## Results for films that contain yttrium: mean nearest-neighbour distance and surface energy

This table holds calculated mean nearest-neighbour distance and surface energy for 9 films that contain yttrium, obtained with PET-OMat-S+D3(BJ) in UPET.

| crystal | crystal structure | film | mean nearest-neighbour distance (Å) | surface energy (J/m²) |
|---|---|---|---|---|
| YSc4N5(100) | C2/m | 4.7 Å | 2.0416 | 3.5 |
| Y2Sc2InN5(100) | C2/m | 18.8 Å | 2.2278 | 3.0 |
| YN(110) | rock salt | 10.4 Å | 2.2754 | 2.5 |
| Y3AlN4(11-20) | R-3m | 8.3 Å | 2.1742 | 2.3 |
| LuY2Ni3Sb3(11-20) | P3m1 | 6.7 Å | 2.6132 | 1.7 |
| YP5(001) | P2_1/m | 10.3 Å | 2.2793 | 1.6 |
| Y2Ni2SiTe(11-20) | R3m | 8.6 Å | 2.4963 | 1.5 |
| YSc3InN5(110) | I4mm | 6.9 Å | 2.2210 | 1.4 |
| Y2AlGaN4(010) | Cm | 5.2 Å | 1.9635 | 1.3 |

The mean nearest-neighbour distance ranged from 1.9635 Å for Y2AlGaN4(010) to 2.6132 Å for LuY2Ni3Sb3(11-20). In this set, the surface energy did not follow the mean nearest-neighbour distance in any recognisable pattern. A close match in mean nearest-neighbour distance between Y2Sc2InN5(100) and YSc3InN5(110), 2.2278 Å and 2.2210 Å, did not carry over to the surface energy, which was 3.0 J/m² and 1.4 J/m².